Formation energy and mean nearest-neighbour distance across crystals that contain titanium

This covers 11 crystals that contain titanium. The formation energy and mean nearest-neighbour distance in the table were all obtained from PBEsol calculations in Quantum ESPRESSO.

```
crystal	formation energy (eV/atom)	mean nearest-neighbour distance (Å)
HfTiO (P2/m)	-1.840	2.17
ZrTi2TaSi6Ge2 (C2)	-0.588	2.57
Sr2TiMnO6 (P4/mmm)	-2.823	2.06
Ti2SnPb3O9 (Cmmm)	-2.070	2.09
Ti3Nb3Al2C4 (P3m1)	-0.764	2.25
Ti4In2CO (P-3m1)	-1.101	2.31
MgTiBi2O6 (R-3)	-2.112	2.06
TiPO4 (Cmcm)	-2.605	1.61
Zr2TiNbO8 (C222)	-3.160	2.01
TiNi4SnO8 (F-43m)	-1.352	1.95
Ti2CO6 (C2)	-2.384	1.56
```

At the top end for mean nearest-neighbour distance is ZrTi2TaSi6Ge2 with 2.57 Å. At the bottom is Ti2CO6 with 1.56 Å. As a rule, a higher formation energy goes along with a larger mean nearest-neighbour distance in this table, though it doesn't hold for every pair. Ti2CO6 and Zr2TiNbO8 go against it. The formation energy of Ti2CO6 is higher than that of Zr2TiNbO8 (-2.384 eV/atom and -3.160 eV/atom), but the mean nearest-neighbour distance of Ti2CO6 is smaller: 1.56 Å compared with 2.01 Å.